Table of Poisson's ratio, lattice parameter b and lattice parameter a for crystals of space group Pmmm that contain rhodium

For 13 crystals of space group Pmmm that contain rhodium, we calculated the Poisson's ratio, lattice parameter b and lattice parameter a with PET-OMat-S in UPET, and the results are listed in the table.

```
crystal,Poisson's ratio,b (Å),a (Å)
NiRhRu2,0.2716,3.77,2.6638
CuRh3,0.3019,3.74,2.7164
AlCuRh,0.3241,4.02,2.8614
Nb2GaRh,0.3259,4.07,2.8815
Ti2GaRh,0.3819,3.73,2.9561
AlFePtRh,0.3269,4.09,3.3489
AlAgPtRh,0.3710,4.13,3.5342
FeNiPdRh,0.2761,3.78,3.6148
FeCoPdRh,0.2694,3.82,3.6566
TaCoRhRu,0.2811,3.82,3.7683
TaCoRhIr,0.2494,3.85,3.7912
NbCoRhRu,0.2739,3.82,3.7917
Ti4Al7Rh,0.2656,3.99,3.8868
```

Sorting the table by lattice parameter a does not put the lattice parameter b in any recognisable order. It helps to group the crystals. Those that contain aluminium, 4 in all, have a mean lattice parameter b of 4.06 Å, while the others come to 3.82 Å.